Crystals that contain selenium: c-axis phonon-limited electron mobility at 300 K, mean nearest-neighbour distance and shear modulus

Calculated values of c-axis phonon-limited electron mobility at 300 K, mean nearest-neighbour distance and shear modulus are given for 12 crystals that contain selenium. The calculations used PBEsol in Quantum ESPRESSO 7.5. For the mobility, the bands were fitted to HSE06 in VASP, and the electron–phonon couplings come from a GGA in Quantum ESPRESSO. The mean atomic mass is not a calculated result but follows from the formula. Not all of these crystals need be makeable, as calculations of this kind do not show that, and some exist only on paper.

```json
[
  {"crystal": "CdSe", "structure": "wurtzite", "c-axis phonon-limited electron mobility at 300 K (cm²/(V s))": 703.95, "mean atomic mass (u)": 95.69, "mean nearest-neighbour distance (Å)": 2.636, "shear modulus (GPa)": 15},
  {"crystal": "Zn2TeSe", "structure": "P-4m2", "c-axis phonon-limited electron mobility at 300 K (cm²/(V s))": 896.82, "mean atomic mass (u)": 84.33, "mean nearest-neighbour distance (Å)": 2.505, "shear modulus (GPa)": 26},
  {"crystal": "Cd2SeS", "structure": "P-6m2", "c-axis phonon-limited electron mobility at 300 K (cm²/(V s))": 624.50, "mean atomic mass (u)": 83.96, "mean nearest-neighbour distance (Å)": 2.761, "shear modulus (GPa)": 13},
  {"crystal": "Cd2SeS", "structure": "P-4m2", "c-axis phonon-limited electron mobility at 300 K (cm²/(V s))": 528.66, "mean atomic mass (u)": 83.96, "mean nearest-neighbour distance (Å)": 2.561, "shear modulus (GPa)": 16},
  {"crystal": "MgCdSe2", "structure": "P3m1", "c-axis phonon-limited electron mobility at 300 K (cm²/(V s))": 363.08, "mean atomic mass (u)": 73.66, "mean nearest-neighbour distance (Å)": 2.593, "shear modulus (GPa)": 14},
  {"crystal": "ZnCdSeS", "structure": "P3m1", "c-axis phonon-limited electron mobility at 300 K (cm²/(V s))": 530.53, "mean atomic mass (u)": 72.21, "mean nearest-neighbour distance (Å)": 2.439, "shear modulus (GPa)": 21},
  {"crystal": "ZnSe", "structure": "wurtzite", "c-axis phonon-limited electron mobility at 300 K (cm²/(V s))": 821.33, "mean atomic mass (u)": 72.18, "mean nearest-neighbour distance (Å)": 2.437, "shear modulus (GPa)": 28},
  {"crystal": "MgCdSeS", "structure": "R3m", "c-axis phonon-limited electron mobility at 300 K (cm²/(V s))": 288.13, "mean atomic mass (u)": 61.94, "mean nearest-neighbour distance (Å)": 2.520, "shear modulus (GPa)": 16},
  {"crystal": "MgZnSe2", "structure": "R-3m", "c-axis phonon-limited electron mobility at 300 K (cm²/(V s))": 171.91, "mean atomic mass (u)": 61.91, "mean nearest-neighbour distance (Å)": 2.664, "shear modulus (GPa)": 35},
  {"crystal": "Zn2SeS", "structure": "P-4m2", "c-axis phonon-limited electron mobility at 300 K (cm²/(V s))": 547.15, "mean atomic mass (u)": 60.45, "mean nearest-neighbour distance (Å)": 2.357, "shear modulus (GPa)": 31},
  {"crystal": "BPSe4", "structure": "I-4", "c-axis phonon-limited electron mobility at 300 K (cm²/(V s))": 74.19, "mean atomic mass (u)": 59.61, "mean nearest-neighbour distance (Å)": 2.085, "shear modulus (GPa)": 20},
  {"crystal": "MgZnSeS", "structure": "P3m1", "c-axis phonon-limited electron mobility at 300 K (cm²/(V s))": 293.18, "mean atomic mass (u)": 50.18, "mean nearest-neighbour distance (Å)": 2.417, "shear modulus (GPa)": 21}
]
```

On the whole, the mean atomic mass rises with the c-axis phonon-limited electron mobility at 300 K. Compare ZnSe with Cd2SeS (P-4m2): the c-axis phonon-limited electron mobility at 300 K is 821.33 cm²/(V s) against 528.66 cm²/(V s), so higher for ZnSe, while the mean atomic mass of ZnSe is lower, 72.18 u against 83.96 u.

The mean c-axis phonon-limited electron mobility at 300 K is 279.07 cm²/(V s) over the 4 crystals that contain magnesium and 590.89 cm²/(V s) over the remainder. Of all the entries, Zn2TeSe has the highest c-axis phonon-limited electron mobility at 300 K, at 896.82 cm²/(V s). The lowest c-axis phonon-limited electron mobility at 300 K, 74.19 cm²/(V s), is found for BPSe4.